Point defects in crystals that contain sulfur and their distance to the site's neighbours and maximum atomic spin moment

I calculated the distance to the site's neighbours and maximum atomic spin moment of 10 point defects in crystals that contain sulfur with PBEsol, running the unnamed code, and set out the values in the table below.

| crystal | crystal structure | defect | mean distance to neighbours (Å) | max. spin moment of an atom (μB) |
|---|---|---|---|---|
| Cu2AgPS4 | Pmn2_1 | Br-doped, cell of 32 atoms | 2.60 | 0.159 |
| InBiS3 | – | Sn-doped, sheet, cell of 35 atoms | 2.73 | 0.155 |
| CoS2 | Pa-3 | 12.5% Se | 2.32 | 0.729 |
| SrS | rock salt | N-doped, cell of 54 atoms | 2.84 | 0.768 |
| BaAl2Se2S2 | Cccm | 6.25% As | 2.46 | 0.388 |
| Mn2SeS | C2/m | Br-doped, +3.6% biaxial strain in the (11-20) plane, cell of 36 atoms | 2.78 | 3.903 |
| GeSn2Se5S | – | 7.14% In, sheet | 2.70 | 0.066 |
| MoSeS | – | N-doped, sheet, cell of 36 atoms | 1.99 | 0.193 |
| TiNiBi2S6 | R3 | Pb-doped, cell of 40 atoms | 2.86 | 1.032 |
| SnS2 | Fd-3m | 6.25% Fe | 2.30 | 1.699 |

Of the crystals in the table, Br-doped Mn2SeS has the largest maximum atomic spin moment, 3.903 μB, and GeSn2Se5S with 7.14% In the smallest, 0.066 μB. The maximum atomic spin moment gives little indication of the distance to the site's neighbours here. The two do not appear to be related in any clear way.